### Minimum direct gaps for a set of crystals of space group P4/mmm

The table lists the minimum direct gaps of 7 crystals of space group P4/mmm, calculated with PBE in Quantum ESPRESSO. The structures had been relaxed beforehand with a different method, LDA. The mean atomic mass follows directly from the formula and is not a calculated value.

```
crystal    mean atomic mass (u)  minimum direct gap (eV)
ZrSnPb2O6                    72                     2.50
TaAlSn2O6                    54                     1.12
ZrTiPb2O6                    65                     1.67
BaSrZr2O6                    50                     3.58
W3MoO12                      52                     0.34
Ca2ScTaO6                    40                     2.12
ScTaPb2O6                    74                     2.07
```

In this table, minimum direct gap and mean atomic mass show no clear relation.